**Table of mean nearest-neighbour distance, bulk modulus and shear modulus for crystals of three elements**

The 11 crystals of three elements in the table come with their mean nearest-neighbour distance, bulk modulus and shear modulus. These are PBEsol results from VASP.

| crystal | structure | mean nearest-neighbour distance (Å) | bulk modulus (GPa) | shear modulus (GPa) |
|---|---|---|---|---|
| ZnBeO2 | Pmn2_1 | 1.719 | 168 | 77.6 |
| NiPt2Re | P4/mmm | 2.683 | 308 | 108.8 |
| TaCo2Mo | Cmmm | 2.624 | 262 | 83.7 |
| InPtSn | half-Heusler | 2.773 | 107 | 33.3 |
| Cd2SeS | Pmn2_1 | 2.552 | 57 | 16.4 |
| AlTlSe2 | I4/mcm | 2.608 | 34 | 16.7 |
| WSO2 | P4/mmm | 2.012 | 181 | 92.6 |
| Rb2PtSi2 | P-3m1 | 2.696 | 23 | 8.7 |
| Zn3TeSe2 | P-3m1 | 2.665 | 76 | 34.4 |
| MnCo2Si | Heusler | 2.407 | 245 | 120.6 |
| Na3AgO | Pm-3m | 2.489 | 31 | 19.5 |

Crystals with a higher bulk modulus mostly have a higher shear modulus as well. Cd2SeS and Na3AgO go against this tendency. Cd2SeS has the higher bulk modulus (57 GPa against 31 GPa), but its shear modulus is lower (16.4 GPa against 19.5 GPa).

Of all entries, NiPt2Re has the highest bulk modulus, 308 GPa. Rb2PtSi2 has the lowest one, 23 GPa. The 3 crystals that contain selenium have a mean bulk modulus of 56 GPa. The others average 166 GPa.